The following table summarises lattice parameter a and linear thermal expansion coefficient at 300 K for 7 crystals of space group Fm-3m that contain molybdenum. The values were computed in UPET 0.3.1 at the PET-OMAD-S level.

```
crystal  a (Å)  linear thermal expansion at 300 K (×10⁻⁶/K)
VMo3      6.17                                         5.20
WMo3      6.27                                         5.32
CrMo3     6.12                                         5.58
Cr3Mo     5.81                                         6.98
Nb3Mo     6.46                                         7.03
Ta3Mo     6.47                                         7.87
V3Mo      6.00                                         8.16
```

For the crystals listed, the lattice parameter a shows no clear dependence on the linear thermal expansion coefficient at 300 K. Values of the lattice parameter a range from 5.81 Å for Cr3Mo to 6.47 Å for Ta3Mo. With one element moved down its group and the rest kept, the lattice parameter a grows step by step (V3Mo 6.00 Å, Nb3Mo 6.46 Å, Ta3Mo 6.47 Å).